## Calculated density, lattice parameter c and mean nearest-neighbour distance of crystals with the hcp structure

Each row gives the calculated density, lattice parameter c and mean nearest-neighbour distance for one of 10 crystals with the hcp structure. The calculations used PET-OMat-S, run in UPET 0.3.1.

```
crystal  density (g/cm³)  c (Å)  mean nearest-neighbour distance (Å)
Sr                  2.65  6.983                                4.259
Ca                  1.57  6.420                                3.904
Dy                  8.43  5.634                                3.508
Sn                  7.08  5.607                                3.386
Cd                  8.23  5.495                                3.087
Ti                  4.59  4.657                                2.879
V                   6.10  4.628                                2.631
Cr                  7.25  4.480                                2.478
Tc                 11.30  4.398                                2.712
Rh                 12.09  4.390                                2.701
```

No crystal in the table exceeds the mean nearest-neighbour distance of Sr, which is 4.259 Å. None falls below that of Cr, which is 2.478 Å. A larger mean nearest-neighbour distance generally goes with a larger lattice parameter c. The trend does not hold for Tc against V. Although Tc has a larger mean nearest-neighbour distance, 2.712 Å compared with 2.631 Å, its lattice parameter c of 4.398 Å is smaller than the 4.628 Å of V. A further exception is Rh, which has a larger mean nearest-neighbour distance than Cr (2.701 Å against 2.478 Å), yet its lattice parameter c is smaller: 4.390 Å against 4.480 Å.